Computed values of ionisation energy, band gap and electron affinity for films with (11-20) faces

Calculations with HSE06@PBE in GPAW 26.7.0 give the ionisation energy, band gap and electron affinity listed below for 18 films with (11-20) faces. Prior to the calculations, each crystal structure had been relaxed with PBEsol.

\begin{tabular}{lrrrrr}
\hline
crystal & crystal structure & film & ionisation energy (eV) & band gap (eV) & electron affinity (eV) \\
\hline
SnPbTeSe(11-20) & R3m & 6.6 Å & 4.60 & 0.69 & 3.910 \\
Cd4BiPCl2(11-20) & – & 9 Å, Bi at the surface & 5.13 & 1.35 & 3.778 \\
HfSiC2(11-20) & R3m & 9.8 Å & 4.14 & 1.51 & 2.627 \\
Mg2AsI(11-20) & P3m1 & 8.2 Å & 5.32 & 1.97 & 3.357 \\
GaAlP2(11-20) & P3m1 & 11.5 Å & 6.01 & 2.21 & 3.798 \\
GaP(11-20) & wurtzite & 9.6 Å & 5.90 & 2.26 & 3.635 \\
ZnCdTe2(11-20) & – & 9 Å, Te at the surface & 5.69 & 2.36 & 3.330 \\
YHSe(11-20) & P-6m2 & 7.6 Å & 5.43 & 2.54 & 2.883 \\
MgCd2O3(11-20) & P3m1 & 5.1 Å & 6.75 & 2.54 & 4.201 \\
Li2NbBiO6(11-20) & R-3 & 7.8 Å & 8.35 & 2.55 & 5.796 \\
MgZnHgS3(11-20) & P3m1 & 7.9 Å & 6.73 & 2.86 & 3.868 \\
Mg3Te2S(11-20) & P3m1 & 6.5 Å & 6.15 & 3.18 & 2.967 \\
MgCdS2(11-20) & – & 8 Å, S at the surface & 6.98 & 3.40 & 3.587 \\
LaAgO2(11-20) & R-3m & 3.8 Å & 5.58 & 4.02 & 1.564 \\
AlGaO3(11-20) & R-3 & 9.8 Å & 8.40 & 4.08 & 4.317 \\
CsBrF6(11-20) & R-3 & 4.0 Å & 8.99 & 4.98 & 4.011 \\
NaLiCl2(11-20) & R-3m & 11.3 Å & 7.46 & 6.03 & 1.437 \\
SrCaF4(11-20) & R-3m & 4.0 Å & 8.93 & 7.91 & 1.026 \\
\hline
\end{tabular}

Of all crystals listed, SrCaF4(11-20) has the largest band gap (7.91 eV), while SnPbTeSe(11-20) has the smallest (0.69 eV). As a general tendency, the band gap is larger where the ionisation energy is higher. An exception is found in MgCd2O3(11-20) and LaAgO2(11-20): although the ionisation energy of MgCd2O3(11-20) is higher (6.75 eV against 5.58 eV), its band gap is smaller than that of LaAgO2(11-20) (2.54 eV against 4.02 eV). The tendency is also not followed by GaAlP2(11-20) relative to YHSe(11-20). At 6.01 eV, the ionisation energy of GaAlP2(11-20) is higher than that of YHSe(11-20) (5.43 eV), whereas the band gap of GaAlP2(11-20), at 2.21 eV, is smaller than that of YHSe(11-20), at 2.54 eV. For CsBrF6(11-20) and SrCaF4(11-20), the ionisation energy is nearly equal (8.99 eV and 8.93 eV), while the band gap differs markedly (4.98 eV and 7.91 eV).